Table of work function and density of states near the Fermi level for single layers

Below are 11 single layers. For each, the work function and density of states near the Fermi level are given. The values come from PBE calculations in GPAW.

| crystal | work function (eV) | DOS within 0.2 eV of the Fermi level (states/eV per atom) |
|---|---|---|
| MoSnSe3S | 5.22 | 0.41 |
| ScNbTe2Se2 | 5.09 | 0.36 |
| TiWSe4 | 5.49 | 0.52 |
| TaNbPdSe6 | 5.14 | 0.16 |
| CrMoPb2Te6 | 4.88 | 0.67 |
| ReWSe4 | 4.69 | 0.28 |
| ScTaTe2Se2 | 5.03 | 0.28 |
| TaNb2Se6 | 4.96 | 0.64 |
| TaNbMo2Se8 | 5.46 | 0.60 |
| NbRuS4 | 5.04 | 0.33 |
| TiCl3 | 5.18 | 0.76 |

Of all entries, TiWSe4 has the largest work function: 5.49 eV. At the other end is ReWSe4, with 4.69 eV. Sorting by work function gives no clear order in the density of states near the Fermi level.